## Band gap, longitudinal speed of sound, Young's modulus and bulk modulus across a set of crystals that contain bromine

I ran r2SCAN+D4 calculations in the unnamed code for 7 crystals that contain bromine, and the table gives the resulting band gap, longitudinal speed of sound, Young's modulus and bulk modulus.

```
crystal             band gap (eV)  longitudinal speed of sound (km/s)  Young's modulus (GPa)  bulk modulus (GPa)
Rb4Br3Cl (Im-3m)            5.040                                 3.0                  27.70                  19
K4Br3Cl (Im-3m)             5.014                                 3.4                  28.44                  20
AgBr (zinc blende)          1.515                                 2.6                   4.86                  34
CuBr (zinc blende)          0.934                                 3.5                  30.68                  52
CuAg3Br4 (P-43m)            0.907                                 2.8                   5.01                  38
Cu3AgBr4 (P-43m)            0.845                                 3.2                  14.58                  47
CuAgBr2 (P-4m2)             0.758                                 2.9                   7.10                  41
```

Rb4Br3Cl had the largest band gap in the table (5.040 eV), and CuAgBr2 had the smallest band gap (0.758 eV). The band gap and the bulk modulus tended to move in opposite directions: where the band gap was larger, the bulk modulus was mostly lower. One exception was CuBr: its band gap was larger than that of CuAgBr2 (0.934 eV against 0.758 eV), yet its bulk modulus was higher (52 GPa against 41 GPa). Averaged over the 4 crystals that contain copper, the band gap was 0.861 eV. For the others the mean was 3.856 eV.